# Calculated net spin moments per atom for crystals that contain oxygen

Calculated here with LDA in VASP 6.6.1: net spin moments per atom of 10 crystals that contain oxygen, one row per crystal. The geometries used here come from an earlier relaxation with r2SCAN. Mean atomic mass comes from the chemical formula, not from the calculations.

| crystal | net moment per atom (μB) | mean atomic mass (u) |
|---|---|---|
| V2AlO4 (spinel) | 0.07 | 28 |
| Sr2GaOsO6 (Fm-3m) | 0.15 | 53 |
| Ca4RhIrO8 (C2/m) | 0.05 | 42 |
| Ba2GaOsO6 (Fm-3m) | 0.25 | 63 |
| Ba2LaRuO6 (R-3) | 0.29 | 61 |
| CrGeO3 (R-3) | 0.00 | 35 |
| HfTiMo2O8 (P2/m) | 0.31 | 46 |
| SrRuO3 (I4/mcm) | 0.27 | 47 |
| Ba2LaRuO6 (C2/m) | 0.29 | 61 |
| Al2CoO4 (spinel) | 0.43 | 25 |

Looking down the net spin moment per atom column, the values run from 0.00 μB for CrGeO3 to 0.43 μB for Al2CoO4. Plotted against each other, net spin moment per atom and mean atomic mass scatter without a clear trend in this set.